# Calculated mean nearest-neighbour distance, band gap and formation energy of crystals of space group C2/m that contain silver

The table lists the mean nearest-neighbour distance, band gap and formation energy of 7 crystals of space group C2/m that contain silver, calculated with LDA in SIESTA. The mean atomic mass is included for reference. It is derived from the formula rather than from the calculations.

```
crystal,mean nearest-neighbour distance (Å),mean atomic mass (u),band gap (eV),formation energy (eV/atom)
Cr2CuAgO4,1.92,42.4,0.4,-1.5785
ScAl2Ag3O6,1.96,43.2,1.7,-2.4628
Sc2AlAg3O6,1.98,44.7,2.0,-2.5616
AlGa2Ag3O6,1.96,48.8,1.1,-1.8564
Ag2SnPbS4,2.66,83.7,0.0,-0.4296
AgBiO2,2.07,87.2,0.8,-0.8934
In2Ag,3.03,112.5,0.0,0.0271
```

Formation energy and band gap are negatively correlated in this set: crystals whose formation energy is higher mostly have a smaller band gap. One exception concerns AgBiO2 and Cr2CuAgO4. The formation energy is higher for AgBiO2 (-0.8934 eV/atom) than for Cr2CuAgO4 (-1.5785 eV/atom), whereas the band gap is larger for AgBiO2 (0.8 eV) than for Cr2CuAgO4 (0.4 eV). Separating the 3 crystals that contain aluminium from the others gives mean band gaps of 1.6 eV and 0.3 eV, respectively.